Below are Young's modulus and lattice parameter c for 12 crystals of space group Imma that contain sulfur. All numbers come from PET-MAD-S 1.6 calculations run in UPET.

| crystal | Young's modulus (GPa) | c (Å) |
|---|---|---|
| CaMgS2 | 111 | 7.728 |
| MoGeS4 | 86 | 10.211 |
| TiSnS4 | 73 | 10.183 |
| PtSnS4 | 73 | 10.176 |
| HfSnS4 | 69 | 10.430 |
| PtMoS4 | 69 | 9.979 |
| ZrSnS4 | 65 | 10.521 |
| Pb2SeS | 64 | 8.607 |
| ZrPtS4 | 63 | 9.831 |
| SnSeS | 63 | 10.613 |
| PdMoS4 | 53 | 9.800 |
| HfSnTe2S2 | 51 | 10.389 |

Of all entries, CaMgS2 has the highest Young's modulus (111 GPa) and HfSnTe2S2 the lowest (51 GPa). No clear relation between lattice parameter c and Young's modulus shows up in this table. The series TiSnS4 73 GPa, ZrSnS4 65 GPa, HfSnS4 69 GPa follows one element down its group, and the Young's modulus goes up and down.